## Comparison of crystals that contain arsenic by calculated densities of states near the Fermi level

The table reports densities of states near the Fermi level for 18 crystals that contain arsenic. These values were not measured but calculated, with rSCAN in VASP 6.6.1. The geometries used here had been obtained beforehand by relaxation with r2SCAN. Unlike the other quantities, the mean atomic mass was not calculated but derived from the formula.

```
crystal              DOS within 0.2 eV of the Fermi level (states/eV per atom)  mean atomic mass (u)
AlB3As2N2 (P3m1)                                                          0.02                    30
AlInAsN (R3m)                                                             0.08                    58
TaNb3AsP3 (Cm)                                                            0.13                    78
LaLuBiAs (R3m)                                                            0.13                   149
WMoAs2P2 (Cm)                                                             0.17                    82
WAs2 (Cmc2_1)                                                             0.18                   111
Ag3As (Pmm2)                                                              0.28                   100
SrPd2As2 (I4/mmm)                                                         0.38                    90
Ga2BiAs (P-4m2)                                                           0.38                   106
In2BiAs (P-4m2)                                                           0.40                   128
Sr2Pd4SbAs2P (P4mm)                                                       0.41                    90
MnAs (NiAs type)                                                          0.41                    65
Al4Sb3As (Cmmm)                                                           0.43                    69
Al2In2Sb3As (Imm2)                                                        0.44                    90
TaNb4As5 (C2/m)                                                           0.56                    93
SrFe2As2 (I4/mmm)                                                         0.58                    70
ZrRuAs (P-62m)                                                            0.63                    89
SrCu2As2 (P-3m1)                                                          0.67                    73
```

- Values of the density of states near the Fermi level range from 0.02 states/eV per atom for AlB3As2N2 to 0.67 states/eV per atom for SrCu2As2.
- No clear relation between density of states near the Fermi level and mean atomic mass is apparent in this table.
- For the remaining crystals the mean density of states near the Fermi level is 0.30 states/eV per atom, whereas for the 4 crystals that contain strontium it is 0.51 states/eV per atom.